**Table of band gap and electron affinity for films that contain oxygen**

Calculated values of the band gap and electron affinity for 8 films that contain oxygen are collected in the table. The calculations used PBE in GPAW.

| crystal | crystal structure | film | band gap (eV) | electron affinity (eV) |
|---|---|---|---|---|
| ZrSiO4(100) | I-4m2 | 7.5 Å | 3.1 | 2.7 |
| SrCeO3(11-20) | P3m1 | 3.9 Å | 1.9 | 2.6 |
| Si3GeO8(010) | Immm | 9.1 Å | 2.9 | 4.9 |
| Y2Si3N4O3(100) | P-42_1m | 11.5 Å | 1.7 | 2.9 |
| TiTaO4(010) | Cmmm | 3.4 Å | 0.3 | 5.2 |
| ZnO(10-10) | – | 14 Å, Zn at the surface | 0.8 | 5.0 |
| BaFe2P2O8(100) | P-1 | 4.0 Å | 0.9 | 3.9 |
| HfO2(001) | P2_1/c | 7.9 Å | 4.3 | 2.9 |

For the electron affinity, the extremes are TiTaO4(010) at 5.2 eV and SrCeO3(11-20) at 2.6 eV. On the whole, the electron affinity is smaller where the band gap is larger. Against this tendency, HfO2(001) has a larger band gap than SrCeO3(11-20) (4.3 eV against 1.9 eV) and still a larger electron affinity (2.9 eV against 2.6 eV).